Table: band gaps, crystals of space group P-3m1 that contain oxygen

Calculated band gaps for 13 crystals of space group P-3m1 that contain oxygen (LDA, CP2K 2026.2). Before these runs the structures were relaxed with a different method, PBE. The column of mean atomic mass was worked out from the formulae, not calculated.

| crystal | mean atomic mass (u) | band gap (eV) |
|---|---|---|
| ScInCu2O4 | 43.9 | 0.5 |
| ScIn3O6 | 48.5 | 1.0 |
| LaYSc2O6 | 41.4 | 3.1 |
| LaYO3 | 55.2 | 3.6 |
| ScGa2InO6 | 39.5 | 1.8 |
| Y2O3 | 45.2 | 4.0 |
| Zn2NiO3 | 39.6 | 0.3 |
| LaTiO3 | 47.0 | 0.0 |
| AlInCu2O4 | 41.6 | 0.5 |
| Y2SeO2 | 57.8 | 1.9 |
| La2O3 | 65.2 | 3.7 |
| YScAl2O6 | 28.4 | 3.7 |
| KAlMo2O8 | 32.2 | 3.8 |

The band gap does not follow the mean atomic mass in any obvious way across these crystals. Matching mean atomic mass does not mean matching band gap here. LaYSc2O6 (41.4 u) has a band gap of 3.1 eV, AlInCu2O4 (41.6 u) one of 0.5 eV. Averaged over the 5 crystals that contain yttrium, the band gap is 3.3 eV. The remaining crystals average 1.4 eV.